What follows are 13 films with (100) faces with their band gap and mean nearest-neighbour distance. Every value comes from our own r2SCAN calculations in VASP.

| crystal | crystal structure | film | band gap (eV) | mean nearest-neighbour distance (Å) |
|---|---|---|---|---|
| NbCrO4(100) | I-4m2 | 7.7 Å | 1.338 | 1.9012 |
| HfO2(100) | Pca2_1 | 7.8 Å | 4.618 | 1.9866 |
| HfSnO4(100) | C2/m | 5.3 Å | 2.280 | 2.0397 |
| Sr2HfSnO6(100) | I4/m | 11.4 Å | 3.243 | 2.1177 |
| LaCuSeO(100) | P4/nmm | 4.0 Å | 1.412 | 2.3409 |
| AlInP2(100) | P-4m2 | 6.0 Å | 0.745 | 2.4215 |
| Al2GaSbAs2(100) | I-4m2 | 4.2 Å | 1.498 | 2.4329 |
| SrAgSF(100) | P4/nmm | 8.1 Å | 1.268 | 2.4642 |
| TaSiAs(100) | P4/nmm | 7.0 Å | 0.000 | 2.5602 |
| In3As2P(100) | I-4m2 | 6.4 Å | 0.754 | 2.5917 |
| In3SbAs2(100) | I-4m2 | 8.8 Å | 0.918 | 2.6664 |
| LaPd2Sb2(100) | P4/nmm | 7.0 Å | 0.000 | 2.7570 |
| Pb5SeS4(100) | C2/m | 18.5 Å | 0.880 | 2.8336 |

Of all the entries, Pb5SeS4(100) has the largest mean nearest-neighbour distance, at 2.8336 Å, and NbCrO4(100) has the smallest, at 1.9012 Å. There is a rough trend in the table: a larger mean nearest-neighbour distance mostly comes with a smaller band gap. Take Pb5SeS4(100) (mean nearest-neighbour distance 2.8336 Å, band gap 0.880 eV) and TaSiAs(100) (mean nearest-neighbour distance 2.5602 Å, band gap 0.000 eV). The first has the larger mean nearest-neighbour distance, but its band gap is larger, which goes against the trend. We see the same kind of break with Sr2HfSnO6(100) and NbCrO4(100) too. For mean nearest-neighbour distance, Sr2HfSnO6(100) has 2.1177 Å and NbCrO4(100) has 1.9012 Å, so the mean nearest-neighbour distance of Sr2HfSnO6(100) is larger. For band gap, however, Sr2HfSnO6(100) has 3.243 eV and NbCrO4(100) has 1.338 eV, which means the band gap of Sr2HfSnO6(100) is larger.